### Volume per atom and density of crystals that contain selenium

Using VASP 6.6.1, the volume per atom and density were calculated at the PBE level for 9 crystals that contain selenium, and the values are summarised in the following table. The column for mean atomic mass requires no calculation, since it is fixed by the formula of each crystal.

| crystal | volume per atom (Å³) | density (g/cm³) | mean atomic mass (u) |
|---|---|---|---|
| B2Se (P4/mmm) | 15.11 | 3.69 | 33.53 |
| MnCrSe3 (cubic perovskite) | 21.57 | 5.29 | 68.77 |
| PtSe (wurtzite) | 22.72 | 10.02 | 137.03 |
| Sn4SeS3 (Cm) | 26.48 | 5.10 | 81.25 |
| Pd2TeSe5 (P-1) | 26.72 | 5.71 | 91.91 |
| Na2Se3 (P-3m1) | 28.45 | 3.30 | 56.58 |
| PbSe (rock salt) | 30.02 | 7.92 | 143.09 |
| Sb2Se3 (Pmmm) | 30.49 | 5.23 | 96.09 |
| NbSe2I (P3m1) | 32.37 | 4.84 | 94.44 |

At 10.02 g/cm³, the density of PtSe is the highest in the set. The lowest value, 3.30 g/cm³, belongs to Na2Se3. Crystals with a higher density generally have a higher mean atomic mass as well. This tendency is not without exceptions. MnCrSe3 has a higher density than NbSe2I (5.29 g/cm³ against 4.84 g/cm³), yet its mean atomic mass is lower (68.77 u against 94.44 u). The lower density of NbSe2I compared with MnCrSe3, despite its heavier atoms, is explained by its volume per atom: 32.37 Å³ as opposed to 21.57 Å³. Another departure from the tendency concerns Pd2TeSe5 and Sb2Se3, with density values of 5.71 g/cm³ and 5.23 g/cm³ and mean atomic mass values of 91.91 u and 96.09 u, respectively, so that the higher density is here accompanied by the lower mean atomic mass. Although its atoms are heavier, Sb2Se3 is the less dense of the two because they take up more room, 30.49 Å³ per atom against 26.72 Å³ for Pd2TeSe5.